## Computed band gaps for crystals of space group P1

Below: band gaps for 9 crystals of space group P1, as calculated with r2SCAN in VASP 6.6.1. Geometry: relaxed with PBEsol prior to the calculations recorded here. Mean atomic masses were taken from the formulas, not from the calculations.

\begin{tabular}{lrr}
\hline
crystal & mean atomic mass (u) & band gap (eV) \\
\hline
SiCO4 & 17.35 & 7.101 \\
Sc2TaNbO8 & 40.98 & 3.175 \\
GaIn3Te3Se & 109.49 & 0.000 \\
Ag2Au3Pt5 & 178.21 & 0.000 \\
HfSiGeO6 & 41.69 & 5.149 \\
Al12BiSb2As3P6 & 49.45 & 0.870 \\
In12BiSb2As3P6 & 93.37 & 0.000 \\
Ga12BiSb2As3P6 & 70.82 & 0.146 \\
Pt3Te2Se2S2 & 118.06 & 0.000 \\
\hline
\end{tabular}

The band gap decreased steadily down the group: Al12BiSb2As3P6 0.870 eV, Ga12BiSb2As3P6 0.146 eV, In12BiSb2As3P6 0.000 eV. In most cases, a crystal with a higher mean atomic mass showed a smaller band gap. Against this tendency, the band gap of HfSiGeO6 (5.149 eV) was larger than that of Sc2TaNbO8 (3.175 eV), even though HfSiGeO6 had the higher mean atomic mass (41.69 u against 40.98 u). For the 3 crystals that contain oxygen, the mean band gap came to 5.142 eV. For the remaining crystals it came to 0.169 eV.